Computed net spin moments per atom for a set of crystals that contain nickel

The table below lists the net spin moments per atom of 9 crystals that contain nickel, calculated with rMS-RPBEl in VASP 6.6.1. The crystal structures were relaxed beforehand with PBEsol. Note on the mean atomic mass: it follows from the composition and is not an output of the calculations.

```
crystal      structure  mean atomic mass (u)  net moment per atom (μB)
SrMnNiAs2        I-4m2                 70.22                     0.607
MnAlNiRh          Pmmm                 60.88                     1.138
FeCoNiPt          Pmmm                 92.14                     1.449
Co2NiRh           Pmm2                 69.87                     1.279
MnAlNiAu          Pmmm                 84.40                     1.009
SrVNiAs2         I-4m2                 69.42                     0.233
MnAlNiIr          Pmmm                 83.21                     1.114
Ni2Pd        CdI2 type                 74.60                     0.607
MnFe2Ni7Pd2       Pmm2                 65.86                     1.281
```

Within this set, knowing the mean atomic mass of a crystal says little about its net spin moment per atom. The largest net spin moment per atom in the table belongs to FeCoNiPt, at 1.449 μB, and the smallest to SrVNiAs2, at 0.233 μB.